Calculated band gap and volume per atom for crystals that contain bromine

Here we collect 7 crystals that contain bromine and list their band gap and volume per atom. All values were calculated with PBEsol, using the unnamed plane-wave code.

```
crystal            band gap (eV)  volume per atom (Å³)
YSb2BrO4 (P4/mmm)            0.6                15.858
Cu6I3BrF2 (P31m)             0.0                20.977
Cs2TiBr3Cl3 (R3m)            1.6                31.602
NaFeBr4 (P4/mmm)             0.2                33.236
Cs4BrCl3 (Im-3m)             4.9                34.872
Cs4ZrHfIBr11 (Cm)            2.4                35.730
Cs4ZrHfI7Br5 (P1)            1.8                39.810
```

As a rule, the crystals with a larger band gap also have a larger volume per atom, though the rule is not strict. The tendency does not hold everywhere. Take Cs4BrCl3 and Cs4ZrHfI7Br5: Cs4BrCl3 has the larger band gap, 4.9 eV against 1.8 eV, but its volume per atom of 34.872 Å³ is smaller than the 39.810 Å³ of Cs4ZrHfI7Br5. It helps to group the crystals. Those that contain caesium, 4 in all, have a mean volume per atom of 35.504 Å³, while the others come to 23.357 Å³. As a rule, band gaps from PBEsol are smaller than those found by measurement. It is worth remembering that these calculations do not settle whether the crystals can be made. Several of them may exist only on paper.